We calculated the maximum atomic spin moment and maximum gap near the Fermi level of 18 point defects in crystals that contain oxygen with HSE06, running the unnamed code, and the values are set out in the table below. The crystal structures had been relaxed beforehand with PBEsol.

\begin{tabular}{lrrrr}
\hline
crystal & crystal structure & defect & max. spin moment of an atom (μB) & max. gap near the Fermi level (eV) \\
\hline
ZrHf3O8 & Pmm2 & 6.25\% N & 0.588 & 3.0 \\
SiO2 & C222\_1 & B-doped, cell of 36 atoms & 0.254 & 6.1 \\
Ba2LaNbO6 & C2/m & Sr-doped, cell of 40 atoms & 0.088 & 4.3 \\
NbAlO4 & Pnc2 & Si-doped, cell of 24 atoms & 0.181 & 3.6 \\
Na3VO4 & I-42m & Mo-doped, +2.4\% biaxial strain in the (001) plane, cell of 32 atoms & 0.388 & 3.5 \\
CoAgO2 & P6\_3/mmc & Co vacancy, cell of 31 atoms & 0.772 & 1.5 \\
GdTaO4 & C2/c & 12.5\% F & 6.924 & 4.5 \\
Hf2SiGeO8 & I-4m2 & Ta-doped, cell of 48 atoms & 0.251 & 4.7 \\
ScFeBi2O6 & R3 & Sn-doped, cell of 40 atoms & 3.824 & 2.8 \\
HfTiO4 & P2\_1 & 12.5\% Nb & 0.563 & 3.6 \\
HfSiO4 & P2\_1 & Al-doped, cell of 24 atoms & 0.246 & 5.4 \\
LiAlO2 & P4\_12\_12 & Sn-doped, cell of 32 atoms & 0.135 & 3.7 \\
MgTaNbO6 & P-42\_1m & Ta-on-Mg antisite, cell of 36 atoms & 0.474 & 2.9 \\
LaAlO3 & R-3c & Pb-doped, cell of 40 atoms & 0.204 & 4.5 \\
AlGaO3 & R3c & Pb-doped, cell of 40 atoms & 0.148 & 2.5 \\
AlPO4 & I-4 & Al-on-P antisite, −1.5\% biaxial strain in the (001) plane, cell of 48 atoms & 0.403 & 5.1 \\
WMoO6 & P4mm & Ta-doped, cell of 32 atoms & 0.102 & 0.9 \\
Zn5CdO6 & P3m1 & Ag-doped, cell of 48 atoms & 0.268 & 1.2 \\
\hline
\end{tabular}

The values of the maximum atomic spin moment spanned the range between Sr-doped Ba2LaNbO6, with 0.088 μB, and GdTaO4 with 12.5% F, with 6.924 μB. The maximum gap near the Fermi level and the maximum atomic spin moment did not show any clear connection here.